## Calculated mean nearest-neighbour distance, density and formation energy of crystals that contain selenium

I run LDA calculations in SIESTA for 10 crystals that contain selenium, and the table shows the resulting mean nearest-neighbour distance, density and formation energy. The mean atomic mass is taken from the formula, not from the calculations.

```
crystal        structure  mean nearest-neighbour distance (Å)  mean atomic mass (u)  density (g/cm³)  formation energy (eV/atom)
PtWSe4              P2/m                               2.5270                115.80            9.265                       -0.15
Li2Ag4Se3          P-3m1                               2.6540                 75.81            7.016                       -0.22
PtSn2Te3SeS2        P3m1                               2.7215                106.49            7.361                       -0.28
Pt3WSe7S            P3m1                               2.5017                112.83            9.445                       -0.32
Ge3Sn3Te3SeS2         Cm                               2.8101                 91.66            6.006                       -0.34
In2SeS             P-3m1                               2.5838                 85.17            5.229                       -0.57
HfSn3Se8           P-3m1                               2.6846                 97.20            6.544                       -0.57
Zr2Pb2Te3Se3        Amm2                               2.7730                121.66            6.538                       -0.68
ZrPtSe4             C2/m                               2.5739                100.36            7.674                       -0.78
SrSe           rock salt                               3.0671                 83.30            4.794                       -2.26
```

On the whole, the mean nearest-neighbour distance falls as the density rises: where the density is higher, the mean nearest-neighbour distance tends to be smaller. Compare PtSn2Te3SeS2 with In2SeS. The density is 7.361 g/cm³ for PtSn2Te3SeS2 and 5.229 g/cm³ for In2SeS. The mean nearest-neighbour distance is 2.7215 Å and 2.5838 Å. So PtSn2Te3SeS2 has the higher density and yet the larger mean nearest-neighbour distance. SrSe has the largest mean nearest-neighbour distance in the table, 3.0671 Å, and Pt3WSe7S the smallest, 2.5017 Å.